Comparing minimum direct gaps in crystals with the fluorite structure

Using VASP with HSEsol, the minimum direct gaps were calculated for 9 crystals with the fluorite structure. The table below shows what came out. Before these calculations, the crystal structures had been relaxed with PBEsol. The mean atomic mass in the table comes from the formula of each crystal, not from the calculations.

```json
[
  {"crystal": "PbF2", "mean atomic mass (u)": 81.7, "minimum direct gap (eV)": 5.786},
  {"crystal": "HgF2", "mean atomic mass (u)": 79.5, "minimum direct gap (eV)": 2.737},
  {"crystal": "HfO2", "mean atomic mass (u)": 70.2, "minimum direct gap (eV)": 5.366},
  {"crystal": "CdF2", "mean atomic mass (u)": 50.1, "minimum direct gap (eV)": 5.597},
  {"crystal": "SrF2", "mean atomic mass (u)": 41.9, "minimum direct gap (eV)": 9.085},
  {"crystal": "ZrO2", "mean atomic mass (u)": 41.1, "minimum direct gap (eV)": 5.381},
  {"crystal": "CaCl2", "mean atomic mass (u)": 37.0, "minimum direct gap (eV)": 6.174},
  {"crystal": "SrH2", "mean atomic mass (u)": 29.9, "minimum direct gap (eV)": 3.812},
  {"crystal": "SiO2", "mean atomic mass (u)": 20.0, "minimum direct gap (eV)": 3.453}
]
```

Sorting the crystals by minimum direct gap does not bring any order into the mean atomic mass. In this table, the two properties are not clearly related. The minimum direct gap spans a range from 2.737 eV for HgF2 up to 9.085 eV for SrF2. These are the smallest and largest values in the table.